Table 1 lists the mean nearest-neighbour distance, density and elastic constant C11 of 16 crystals that contain indium. I calculated all values with LDA in SIESTA.

| crystal | structure | mean nearest-neighbour distance (Å) | density (g/cm³) | C11 (GPa) |
|---|---|---|---|---|
| InBSbN | R3m | 1.8843 | 6.432 | 185.52 |
| AlInPt | half-Heusler | 2.6554 | 9.703 | 172.40 |
| Na2InPb | F-43m | 3.2142 | 5.976 | 26.92 |
| In4Sb3P | P-43m | 2.6656 | 5.644 | 72.27 |
| Al2InSb3 | I-4m2 | 2.6785 | 4.880 | 96.84 |
| In2TeSe | R3m | 2.7282 | 5.906 | 65.19 |
| InTe | I4/mcm | 2.9869 | 6.765 | 45.26 |
| In2S3 | R-3m | 2.5703 | 5.116 | 125.40 |
| GaInS2 | P6_3mc | 2.4253 | 4.557 | 96.06 |
| In4TeSe2S | R3m | 2.6604 | 5.590 | 68.52 |
| LiInO2 | P4/nmm | 1.9655 | 5.697 | 174.00 |
| In2CN | R-3m | 2.3455 | 8.172 | 268.67 |
| InAlSb2 | P3m1 | 2.6937 | 5.118 | 92.51 |
| GaInSb2 | P4/mmm | 2.9294 | 7.033 | 89.54 |
| InSe | P6_3/mmc | 2.6423 | 5.660 | 70.49 |
| In2BiSb | P-4m2 | 2.8361 | 6.539 | 69.88 |

In this set, the elastic constant C11 is highest for In2CN and lowest for Na2InPb, at 268.67 GPa and 26.92 GPa respectively. As a rule, though not without exception, a crystal with a higher elastic constant C11 has a smaller mean nearest-neighbour distance here. This does not hold for Al2InSb3 and InSe. Although Al2InSb3 has the higher elastic constant C11 (96.84 GPa against 70.49 GPa), its mean nearest-neighbour distance (2.6785 Å) is larger than that of InSe (2.6423 Å). With elastic constants C11 of 172.40 GPa and 174.00 GPa, AlInPt and LiInO2 are almost alike in this respect. Their mean nearest-neighbour distances, however, are distinctly different: 2.6554 Å and 1.9655 Å.